The following table presents the maximum zone-centre phonon frequency without LO shift and transverse speed of sound of 9 crystals of space group Pmmm, as calculated with MACE-MPA-0 using MACE.

```
crystal      max. phonon at Γ, no LO shift (cm⁻¹)  transverse speed of sound (km/s)
BaSrTiNbO6                                    585                             3.889
Al8CoNi7                                      354                             3.533
NbCoIrRu                                      200                             3.108
TiCoPtRu                                      226                             2.956
Mn2Ni4PdPt                                    238                             2.868
Ni2CuIr                                       227                             2.631
CoNiPt2                                       206                             2.494
Fe2CoPt                                       218                             2.431
Sn2Pb2Te3Se                                   124                             1.707
```

The transverse speed of sound and the maximum zone-centre phonon frequency without LO shift vary largely in the same direction: a higher transverse speed of sound usually coincides with a higher maximum zone-centre phonon frequency without LO shift. A counterexample is provided by NbCoIrRu and Ni2CuIr. With a transverse speed of sound of 3.108 km/s, NbCoIrRu exceeds the 2.631 km/s of Ni2CuIr in this respect, yet its maximum zone-centre phonon frequency without LO shift is lower: 200 cm⁻¹, as opposed to 227 cm⁻¹ for Ni2CuIr. The highest maximum zone-centre phonon frequency without LO shift in the table belongs to BaSrTiNbO6, with 585 cm⁻¹. The lowest maximum zone-centre phonon frequency without LO shift is that of Sn2Pb2Te3Se, with 124 cm⁻¹.